# Calculated lattice parameter a and shear modulus of crystals of the Cu3Au type that contain cobalt

For this exercise, 11 crystals of the Cu3Au type that contain cobalt were calculated with PET-OMat-S in UPET, and the table gives their lattice parameter a and shear modulus.

```json
[
  {"crystal": "CoAu3", "a (Å)": 4.045, "shear modulus (GPa)": 20.49},
  {"crystal": "CoAg3", "a (Å)": 4.033, "shear modulus (GPa)": 25.62},
  {"crystal": "CoIr3", "a (Å)": 3.794, "shear modulus (GPa)": 167.92},
  {"crystal": "Co3Au", "a (Å)": 3.700, "shear modulus (GPa)": 87.43},
  {"crystal": "Co3Pt", "a (Å)": 3.651, "shear modulus (GPa)": 100.48},
  {"crystal": "Co3Rh", "a (Å)": 3.621, "shear modulus (GPa)": 86.54},
  {"crystal": "Co3Ir", "a (Å)": 3.618, "shear modulus (GPa)": 103.71},
  {"crystal": "Co3Ru", "a (Å)": 3.586, "shear modulus (GPa)": 106.73},
  {"crystal": "TiCo3", "a (Å)": 3.574, "shear modulus (GPa)": 79.30},
  {"crystal": "AlCo3", "a (Å)": 3.572, "shear modulus (GPa)": 43.21},
  {"crystal": "Co3Ni", "a (Å)": 3.511, "shear modulus (GPa)": 95.70}
]
```

The shear modulus ranges from 20.49 GPa for CoAu3 up to 167.92 GPa for CoIr3. In this table, the lattice parameter a and the shear modulus show no clear relation. The lattice parameter a is 3.586 Å for Co3Ru and 3.572 Å for AlCo3, nearly the same. The shear modulus, however, is 106.73 GPa for the first and 43.21 GPa for the second.